## Table of band gap and electron affinity, films that contain magnesium

Calculated values (HSE06, VASP 6.6.1) of the band gap and electron affinity are tabulated for 11 films that contain magnesium. Geometries: relaxed earlier with PBEsol.

| crystal | crystal structure | film | band gap (eV) | electron affinity (eV) |
|---|---|---|---|---|
| MgO(10-10) | wurtzite | 8.6 Å | 4.329 | 2.23 |
| MgSnN2(11-20) | P3m1 | 6.8 Å | 1.412 | 4.49 |
| Mg2AsCl(11-20) | R3m | 10.9 Å | 1.444 | 3.47 |
| MgGeAs2(110) | I-42d | 6.3 Å | 0.995 | 4.55 |
| MgHg2SeS2(11-20) | P3m1 | 4.2 Å | 3.321 | 3.28 |
| Mg3Te2S(11-20) | P-3m1 | 10.0 Å | 1.198 | 3.91 |
| Mg2ZnO3(10-10) | P-3m1 | 7.8 Å | 1.169 | 3.80 |
| Mg4TeSe3(010) | Cm | 10.7 Å | 3.351 | 3.16 |
| MgCdSeS(11-20) | R3m | 4.2 Å | 3.605 | 3.26 |
| Mg2SeS(010) | Pmmn | 5.3 Å | 3.392 | 2.48 |
| MgZnHgTe3(11-20) | P3m1 | 4.5 Å | 2.821 | 3.05 |

The electron affinity ranges from 2.23 eV for MgO(10-10) to 4.55 eV for MgGeAs2(110). Where the band gap is larger, the electron affinity is mostly smaller. Against the tendency, the electron affinity of MgSnN2(11-20) is larger than that of Mg2ZnO3(10-10) (4.49 eV against 3.80 eV), although MgSnN2(11-20) has the larger band gap (1.412 eV against 1.169 eV). MgCdSeS(11-20) and MgZnHgTe3(11-20) likewise depart from the tendency. The band gap of MgCdSeS(11-20) is larger (3.605 eV against 2.821 eV), but its electron affinity, at 3.26 eV, is larger than the 3.05 eV of MgZnHgTe3(11-20).